This entry collects 13 sheets that contain vanadium. For each one, the layer spacing, net spin moment per atom and work function were calculated with rev-vdW-DF2, and the runs were done in VASP 6.6.1.

| crystal | form | layer spacing (Å) | net moment per atom (μB) | work function (eV) |
|---|---|---|---|---|
| VClO | 2 layers | 7.8562 | 0.667 | 5.365 |
| VTe2 | turned 180°, Te over a hollow | 6.6954 | 0.298 | 5.177 |
| HfVTe4 | 2 layers | 6.6264 | 0.228 | 5.102 |
| HfVTe2S2 | 2 layers | 6.4303 | 0.204 | 5.263 |
| VTeSe | 2 layers | 6.3033 | 0.293 | 5.035 |
| VFe2Se4 | 2 layers | 6.2533 | 0.889 | 4.957 |
| HfVSe4 | 2 layers | 6.1031 | 0.185 | 5.588 |
| VBr3 | 2 layers | 6.0963 | 0.500 | 5.728 |
| VFeBr6 | 2 layers | 6.0008 | 0.759 | 6.014 |
| VS2 | 4 layers | 5.9581 | 0.263 | 6.192 |
| VSnSe4 | 2 layers | 5.8828 | 0.054 | 5.644 |
| VCl3 | 2 layers | 5.7668 | 0.500 | 5.987 |
| VCrCl6 | 2 layers | 5.7307 | 0.625 | 6.051 |

By and large, the work function and the layer spacing move in opposite directions here: where the work function is larger, the layer spacing is usually smaller. Compare VClO with VFe2Se4. The work function is 5.365 eV for VClO and 4.957 eV for VFe2Se4, so VClO has the larger work function. Even so, its layer spacing is larger: 7.8562 Å against 6.2533 Å. The layer spacing spans a range from 5.7307 Å for VCrCl6 up to 7.8562 Å for VClO, which mark the smallest and largest values in the set.